## Calculated lattice parameter a and Young's modulus of crystals of space group Pc that contain germanium

The following table summarises the lattice parameter a and Young's modulus obtained so far for 16 crystals of space group Pc that contain germanium. Every value comes from a calculation with MACE-MPA-0, run in MACE 0.3.16.

| crystal | a (Å) | Young's modulus (GPa) |
|---|---|---|
| HfGeO4 | 4.8937 | 217.96 |
| ZrGeO4 | 4.9260 | 188.17 |
| ZnCdSiGeO6 | 5.0912 | 267.62 |
| Mg2SiGeN4 | 5.1339 | 228.29 |
| Zn2SiGeN4 | 5.1708 | 254.95 |
| Li2GeSnN2O2 | 5.2718 | 111.60 |
| Mg2GeSnN4 | 5.4029 | 163.69 |
| Fe2GeSeS2 | 5.7201 | 208.46 |
| Si6GeSn4C | 5.8985 | 59.78 |
| Zn2SiGeP4 | 6.3191 | 102.78 |
| Zn2SiGeAs4 | 6.6068 | 77.80 |
| Si3Ge3Sn2 | 6.8631 | 80.59 |
| Zn2SiGeSb4 | 7.0901 | 48.87 |
| PdPtSiGe | 7.1687 | 135.84 |
| Cd2GeSnAsP3 | 7.1791 | 48.92 |
| YTaSiGe | 7.6169 | 181.83 |

The table suggests that a larger lattice parameter a goes, more often than not, with a lower Young's modulus. Against this trend, YTaSiGe combines a larger lattice parameter a than Si6GeSn4C (7.6169 Å versus 5.8985 Å) with a Young's modulus that is higher (181.83 GPa versus 59.78 GPa).